### The mean nearest-neighbour distance and band gap of single layers as calculated

Listed here are the mean nearest-neighbour distance and band gap of 9 single layers, each value calculated with PBE in GPAW.

| crystal | mean nearest-neighbour distance (Å) | band gap (eV) |
|---|---|---|
| LaYGeI2 | 3.09 | 0.34 |
| NbTe2 | 2.81 | 0.00 |
| ScSbSe3 | 2.74 | 1.15 |
| ZrHf2SnSe8 | 2.70 | 0.00 |
| Al5GaSe6 | 2.47 | 2.05 |
| W2TeS3 | 2.47 | 1.56 |
| Ti3TeS5 | 2.44 | 0.00 |
| VCl3 | 2.39 | 0.00 |
| HfTiS6 | 2.31 | 0.60 |

The band gap and the mean nearest-neighbour distance do not appear to be related in any clear way here.